Electron affinity, surface energy, minimum direct gap and ionisation energy for a set of films that contain hydrogen

Using the unnamed code with PBE, we calculated the electron affinity, surface energy, minimum direct gap and ionisation energy of 6 films that contain hydrogen. The results are tabulated here.

```
crystal        crystal structure    film  electron affinity (eV)  surface energy (J/m²)  minimum direct gap (eV)  ionisation energy (eV)
InHO2(100)                Pmn2_1  13.3 Å                   4.904                   1.09                     1.57                    6.44
LaHS(100)                 P4/nmm   8.1 Å                   2.858                   0.87                     1.30                    4.16
CaH2(100)                   Pnma  11.8 Å                   2.218                   0.54                     3.44                    5.36
AgHF2(10-10)                R-3m   6.7 Å                   5.368                   0.21                     1.01                    6.38
NaHClF(11-20)                R3m   8.1 Å                   2.303                   0.10                     4.93                    7.23
RbBH4(001)                 F-43m  10.4 Å                   0.948                   0.09                     5.60                    6.55
```

- In general, minimum direct gap falls as electron affinity rises in this set.
- For InHO2(100) and LaHS(100), the trend is reversed: 4.904 eV against 2.858 eV in electron affinity, but 1.57 eV against 1.30 eV in minimum direct gap, so the minimum direct gap of InHO2(100) is larger.
- The largest electron affinity in the table belongs to AgHF2(10-10) (5.368 eV), the smallest to RbBH4(001) (0.948 eV).